This table gives calculated values of density, mean nearest-neighbour distance, longitudinal speed of sound and elastic constant C13 for 12 crystals of space group I-4m2 that contain oxygen. The calculations were done with MACE-MPA-0 in MACE 0.3.16.

| crystal | density (g/cm³) | mean nearest-neighbour distance (Å) | longitudinal speed of sound (km/s) | C13 (GPa) |
|---|---|---|---|---|
| ScNbSi2O8 | 4.112 | 1.72 | 8.7 | 140.8 |
| NbGaO4 | 4.936 | 2.00 | 6.8 | 128.2 |
| Na2LaNdO4 | 5.033 | 2.42 | 5.3 | 61.1 |
| ScTaSi2O8 | 5.276 | 1.72 | 7.9 | 134.9 |
| ZrNbGe2O8 | 5.335 | 1.83 | 7.3 | 130.3 |
| YTaSi2O8 | 5.501 | 1.74 | 7.5 | 122.8 |
| TaNbAl2O8 | 5.730 | 1.80 | 7.4 | 138.2 |
| LaTaSi2O8 | 5.763 | 1.76 | 6.9 | 123.6 |
| YTaSiGeO8 | 5.792 | 1.79 | 6.9 | 118.7 |
| HfSi2SnO8 | 6.061 | 1.72 | 7.3 | 143.4 |
| YTaGe2O8 | 6.111 | 1.84 | 6.8 | 131.6 |
| TaNbB2O8 | 6.416 | 1.58 | 8.1 | 178.0 |

Of the crystals in the table, TaNbB2O8 has the highest elastic constant C13, at 178.0 GPa, and Na2LaNdO4 has the lowest, at 61.1 GPa. The longitudinal speed of sound and the elastic constant C13 tend to rise together in this table, although not without exception. Compare YTaSi2O8 with YTaGe2O8. Although YTaSi2O8 has the higher longitudinal speed of sound of the two (7.5 km/s and 6.8 km/s), its elastic constant C13 of 122.8 GPa is lower than the 131.6 GPa of YTaGe2O8. The series ScTaSi2O8 134.9 GPa, YTaSi2O8 122.8 GPa, LaTaSi2O8 123.6 GPa changes just one element, going down a group of the periodic table. The elastic constant C13, however, goes up at some steps and down at others.